The volume per atom, density and density of states near the Fermi level of crystals that contain vanadium

Calculations with VASP 6.6.1 at the MS2 level furnish the volume per atom, density and density of states near the Fermi level of the 12 crystals that contain vanadium collected in the following table. Unlike the other columns, the mean atomic mass is fixed by the formula alone and was not calculated.

```
crystal    structure  mean atomic mass (u)  volume per atom (Å³)  density (g/cm³)  DOS within 0.2 eV of the Fermi level (states/eV per atom)
MgVN2       P6_3/mmc                    26                   9.1            4.716                                                        0.2
TiV2Si2C5        R3m                    27                  11.3            3.901                                                        0.4
VN         NiAs type                    32                   8.6            6.283                                                        0.4
VC         rock salt                    31                   8.9            5.884                                                        0.5
VO             P-62m                    33                   9.9            5.624                                                        0.6
HfV          WC type                   115                  18.2           10.446                                                        0.7
V2RuRe       Heusler                    97                  13.4           12.050                                                        1.0
V6FeAu          Pm-3                    70                  13.1            8.819                                                        1.0
V3Pb           Pm-3n                    90                  15.3            9.749                                                        1.2
V3Sn           Pm-3n                    68                  14.9            7.546                                                        1.3
V3Ge           Pm-3n                    56                  13.2            7.099                                                        1.3
V3Ga           Pm-3n                    56                  13.3            6.929                                                        1.7
```

At 18.2 Å³, the volume per atom of HfV is the largest in the table, whereas that of VN, at 8.6 Å³, is the smallest. A higher mean atomic mass tends to accompany a larger volume per atom in this table. Compare VN with MgVN2: the mean atomic mass is higher for VN (32 u, against 26 u), whereas the volume per atom is smaller (8.6 Å³, against 9.1 Å³). Likewise, V6FeAu has a higher mean atomic mass than V3Ga (70 u and 56 u respectively), but the volume per atom of V6FeAu, at 13.1 Å³, is smaller than that of V3Ga, at 13.3 Å³. Down the group, the volume per atom increases steadily: V3Ge 13.2 Å³, V3Sn 14.9 Å³, V3Pb 15.3 Å³.